Calculated elastic constant C12 and Young's modulus for crystals that contain carbon

This table collects calculated elastic constant C12 and Young's modulus for 12 crystals that contain carbon. The calculations used PET-OMat-S and were carried out in UPET.

```
crystal	structure	C12 (GPa)	Young's modulus (GPa)
TaNb4C5	R-3m	172.3	403.54
Hf2VC3	I4/mmm	151.8	415.68
MoSi2C3	P6_3mc	144.7	248.17
Hf4CN2	I-4m2	125.6	329.87
Ta3Ga2Mo3C4	P3m1	119.8	300.20
Fe3SnC	Pm-3m	118.9	293.84
Hf4PtSnC4	P3m1	94.9	81.58
NbSi4C5	P3m1	90.3	271.55
Si4Ge3SnC8	R3m	77.7	340.30
Mg3InC	Pm-3m	39.1	89.86
GePb3C2	I-4m2	36.6	68.75
K4ZnSeC	R3m	11.2	21.74
```

As a rule, the Young's modulus rises as the elastic constant C12 rises, although individual crystals deviate. MoSi2C3 is an exception to this: its elastic constant C12 is higher than that of Si4Ge3SnC8 (144.7 GPa against 77.7 GPa), yet its Young's modulus is lower (248.17 GPa against 340.30 GPa). The Young's modulus ranges from 21.74 GPa for K4ZnSeC to 415.68 GPa for Hf2VC3. Some of these crystals exist only on paper. Calculations of this kind do not tell whether all of them can be made.